## Longitudinal speed of sound, Debye temperature and density for a set of crystals that contain germanium

The longitudinal speed of sound, Debye temperature and density shown below were computed for 7 crystals that contain germanium using PBEsol in VASP 6.6.1.

```
crystal	structure	longitudinal speed of sound (km/s)	elastic Debye temperature (K)	density (g/cm³)
SiGe2SnO8	P-1	8.2	725.7	6.0
ScTaSiGeO8	I-4m2	7.8	615.4	5.8
Si3Ge	R3m	7.3	522.1	3.2
Cd2SiGeP4	I-4	5.5	356.2	4.3
LaAlGe	I4_1md	5.1	351.0	5.8
Cu2Ge	antifluorite	4.3	227.2	7.6
GeS2	I-42d	3.5	241.6	3.2
```

There is no evident connection here between the density and the longitudinal speed of sound.